For 12 crystals that contain nitrogen, density of states near the Fermi level, formation energy and mean nearest-neighbour distance were calculated with VASP at the BEEF-vdW level, and the results are collected below. Only the mean atomic mass does not come from the calculations, since it follows directly from the formula.

```
crystal           DOS within 0.2 eV of the Fermi level (states/eV per atom)  formation energy (eV/atom)  mean atomic mass (u)  mean nearest-neighbour distance (Å)
Zr4C3N (Pm-3m)                                                         0.21                      -1.155                    52                                 2.34
HfTi3CN3 (Pm-3m)                                                       0.37                      -1.492                    47                                 2.18
TaW2CN2 (Cm)                                                           0.33                      -0.454                    98                                 2.20
Hf3CuN4 (Pm-3m)                                                        0.30                      -1.217                    82                                 2.25
HfMo3N4 (I4/mmm)                                                       0.69                      -0.423                    65                                 2.18
Hf3CdN4 (Pm-3m)                                                        0.17                      -1.105                    88                                 2.30
HfV3N4 (I4/mmm)                                                        0.91                      -1.048                    48                                 2.10
Mo3N (P6_322)                                                          0.72                      -0.146                    75                                 2.09
Hf4C3N (Pm-3m)                                                         0.18                      -1.232                    96                                 2.31
Ti4C3N (Pm-3m)                                                         0.23                      -1.106                    30                                 2.16
HfTa3CN3 (Pm-3m)                                                       0.41                      -0.969                    97                                 2.23
ZrTaVN3 (P-6)                                                          0.39                      -1.044                    61                                 2.12
```

At 0.91 states/eV per atom, the density of states near the Fermi level of HfV3N4 is the highest in the set, while Hf3CdN4 comes lowest with 0.17 states/eV per atom. With some exceptions, the crystals whose mean nearest-neighbour distance is larger show a lower density of states near the Fermi level.

Against this trend, HfTa3CN3 has a larger mean nearest-neighbour distance than Ti4C3N (2.23 Å and 2.16 Å), but its density of states near the Fermi level of 0.41 states/eV per atom is higher than the 0.23 states/eV per atom of Ti4C3N. Another exception concerns Zr4C3N and Hf3CdN4. With 2.34 Å against 2.30 Å, Zr4C3N has the larger mean nearest-neighbour distance of the two, but its density of states near the Fermi level (0.21 states/eV per atom) is higher than that of Hf3CdN4 (0.17 states/eV per atom). With one element moving down its group, the density of states near the Fermi level falls throughout: Ti4C3N 0.23 states/eV per atom, Zr4C3N 0.21 states/eV per atom, Hf4C3N 0.18 states/eV per atom.